**Crystals of space group C222 compared by maximum atomic spin moment and formation energy**

Using GPAW and PBE, the maximum atomic spin moment and formation energy were calculated for 10 crystals of space group C222, as listed in the table below.

```
crystal	max. spin moment of an atom (μB)	formation energy (eV/atom)
HfTi2NbO8	0.2	-3.00
Ti3TaO8	0.2	-2.95
Ti2NbVO8	1.6	-2.75
Ti3NbO8	0.1	-2.92
Ti3VO8	0.9	-2.81
ZrHfMo2O8	1.5	-2.53
Hf2CoNi3Si4	0.6	-0.74
TiCr2Ga6	2.6	-0.01
Fe2SeS	2.6	-0.19
MgZn8CuO10	0.6	-1.40
```

The highest formation energy belongs to TiCr2Ga6, and the lowest to HfTi2NbO8. In general, where the formation energy is higher, the maximum atomic spin moment is larger too, with some exceptions. Hf2CoNi3Si4 and Ti2NbVO8 go against this: Hf2CoNi3Si4 has a formation energy of -0.74 eV/atom and Ti2NbVO8 one of -2.75 eV/atom, but the maximum atomic spin moment is 0.6 μB for Hf2CoNi3Si4 and 1.6 μB for Ti2NbVO8, so that of Hf2CoNi3Si4 is smaller. In the series Ti3VO8 -2.81 eV/atom, Ti3NbO8 -2.92 eV/atom, Ti3TaO8 -2.95 eV/atom, only one element changes, moving down its group, and the formation energy goes down at every step.